**Calculated mean nearest-neighbour distance and elastic constant C11 for crystals of two elements**

Each row gives mean nearest-neighbour distance and elastic constant C11 for one of 14 crystals of two elements. The numbers were calculated with PBE, using VASP.

```
crystal,mean nearest-neighbour distance (Å),C11 (GPa)
SnC (rock salt),2.4000,242
LaH2 (fluorite),2.4488,90
CoSi (CsCl type),2.4113,190
PtGe (zinc blende),2.4371,101
FeCo4 (I4/mmm),2.4627,369
Ni3Au (Cu3Au type),2.6157,233
BP (wurtzite),1.9632,403
Cs2S (antifluorite),3.5630,25
CeO2 (fluorite),2.3658,332
K2S (antifluorite),3.2335,34
SrF2 (fluorite),2.5394,116
In2Cd (antifluorite),3.0339,37
K3Bi (P6_3/mmc),3.6327,20
CaGe2 (R-3m),2.7292,96
```

Of all entries, K3Bi has the largest mean nearest-neighbour distance, 3.6327 Å. BP has the smallest one, 1.9632 Å. On the whole, the elastic constant C11 is lower in crystals whose mean nearest-neighbour distance is larger. The tendency does not hold for FeCo4 compared with CoSi. FeCo4 has the larger mean nearest-neighbour distance, 2.4627 Å against 2.4113 Å. Its elastic constant C11 of 369 GPa is still higher than the 190 GPa of CoSi. LaH2 and FeCo4 have nearly the same mean nearest-neighbour distance, 2.4488 Å and 2.4627 Å. Their elastic constant C11 differs clearly: 90 GPa against 369 GPa.